## Crystals of space group Immm that contain oxygen and their density and mean nearest-neighbour distance

The table holds 11 crystals of space group Immm that contain oxygen. It lists their density and mean nearest-neighbour distance. UPET was used to compute these with PET-OMat-S. The mean atomic mass is not a calculated result. It follows from the formula.

```
crystal    density (g/cm³)  mean atomic mass (u)  mean nearest-neighbour distance (Å)
Ti3VO8                 4.2                 26.88                                1.957
Mg2ZnO3                4.6                 27.00                                2.127
ZrTi3O8                4.4                 30.23                                1.978
Mg2NbO3                5.0                 31.59                                2.099
HfTi3O8                5.6                 37.51                                1.976
BaY2NiO5               6.0                 50.43                                2.227
TiTa2NbO8              7.4                 52.56                                2.031
BaY2PdO5               6.2                 55.73                                2.234
Ba2CuO3                6.1                 64.37                                2.222
BaY2PtO5               7.1                 65.58                                2.232
Ag2PdO2                8.2                 70.83                                2.135
```

BaY2PdO5 has the largest mean nearest-neighbour distance in the table, at 2.234 Å. Ti3VO8 has the smallest, at 1.957 Å. The mean nearest-neighbour distance mostly grows with the mean atomic mass. A few crystals may break this pattern. Compare HfTi3O8 with Mg2ZnO3. The mean atomic mass is higher for HfTi3O8, at 37.51 u against 27.00 u. The mean nearest-neighbour distance of HfTi3O8, 1.976 Å, is nevertheless smaller than that of Mg2ZnO3, 2.127 Å. In the series BaY2NiO5 2.227 Å, BaY2PdO5 2.234 Å, BaY2PtO5 2.232 Å, one element moves down its group. The mean nearest-neighbour distance neither rises nor falls all the way.